### Crystals of three elements: entropy at 298 K, longitudinal speed of sound and linear thermal expansion coefficient at 300 K

We calculate the entropy at 298 K, longitudinal speed of sound and linear thermal expansion coefficient at 300 K of 12 crystals of three elements with PBEsol, using VASP, and collect the results in the table below.

```
crystal   structure  entropy at 298 K (J/(K·mol of atoms))  longitudinal speed of sound (km/s)  linear thermal expansion at 300 K (×10⁻⁶/K)
Y3Zn2Tl       P-3m1                                  44.48                               4.004                                        11.86
GaAlN2        I-42d                                  13.48                               8.520                                         3.32
Zn2TeS         P3m1                                  36.08                               4.320                                         8.07
ZrHf2C3       P-3m1                                  18.43                               6.738                                         5.30
ScTi2B6        R-3m                                   9.62                              11.592                                         4.97
HfNbC           R3m                                  24.48                               4.896                                         4.74
LaIrSi3        I4mm                                  28.58                               5.440                                         7.93
Zn2CdO3       I-4m2                                  24.97                               5.250                                         2.91
Ga2CoRu      P4/mmm                                  30.94                               5.865                                        11.39
Zn3BeSe4      P-43m                                  32.51                               4.672                                         7.36
Ti3TaC4       Pm-3m                                  14.28                               8.603                                         5.47
Be2TeS        P-4m2                                  21.17                               5.862                                         7.36
```

With 11.592 km/s, ScTi2B6 tops the table in longitudinal speed of sound, and Y3Zn2Tl comes last with 4.004 km/s. The longitudinal speed of sound mostly decreases as the entropy at 298 K increases: a higher entropy at 298 K usually comes with a lower longitudinal speed of sound. The tendency does not hold for Ga2CoRu and HfNbC. With an entropy at 298 K of 30.94 J/(K·mol of atoms), Ga2CoRu exceeds HfNbC (24.48 J/(K·mol of atoms)) in this respect, but its longitudinal speed of sound of 5.865 km/s is higher than that of HfNbC, which is 4.896 km/s. For the 4 crystals that contain zinc, we find a mean longitudinal speed of sound of 4.561 km/s. The remaining crystals average 7.189 km/s.